Data for point defects in crystals that contain calcium: maximum shift of a host atom and defect formation energy

The table below lists the maximum shift of a host atom and defect formation energy of 8 point defects in crystals that contain calcium, as I calculated them with PET-MAD-S 1.6 in UPET.

```
crystal    crystal structure                                              defect  max. shift of a host atom (Å)  defect formation energy (eV)
SrCa3Pb12              Im-3m                    N interstitial, cell of 33 atoms                          0.059                          2.79
CaCuP               P6_3/mmc                  Cu-on-P antisite, cell of 24 atoms                          0.096                          3.43
CaIn                  I4/mmm  In-on-Ca antisite (12-fold site), cell of 32 atoms                          0.097                         −0.01
CaTiB4C4                P4/m                   B-on-C antisite, cell of 40 atoms                          0.171                          0.72
CaPd2As2              I4/mmm                 As-on-Ca antisite, cell of 25 atoms                          0.208                          3.75
CaScPt4                F-43m                 Sc-on-Ca antisite, cell of 24 atoms                          0.342                         −0.62
CaZn2BiAs               P3m1                   Bi interstitial, cell of 31 atoms                          3.367                          2.99
CaMg14Nb               P-6m2                   Ca interstitial, cell of 49 atoms                          4.360                          1.14
```

In this table the largest maximum shift of a host atom belongs to the Ca interstitial in CaMg14Nb, with 4.360 Å, and the smallest maximum shift of a host atom to the N interstitial in SrCa3Pb12, with 0.059 Å. I see no clear relation between the maximum shift of a host atom and the defect formation energy in this table. The defect formation energy of the Cu-on-P antisite in CaCuP is 3.43 eV and that of the In-on-Ca antisite in CaIn is −0.01 eV, although the maximum shift of a host atom of the two hardly differs (0.096 Å and 0.097 Å). All defects are treated as neutral. Their energies refer to exchange of atoms with the pure elements.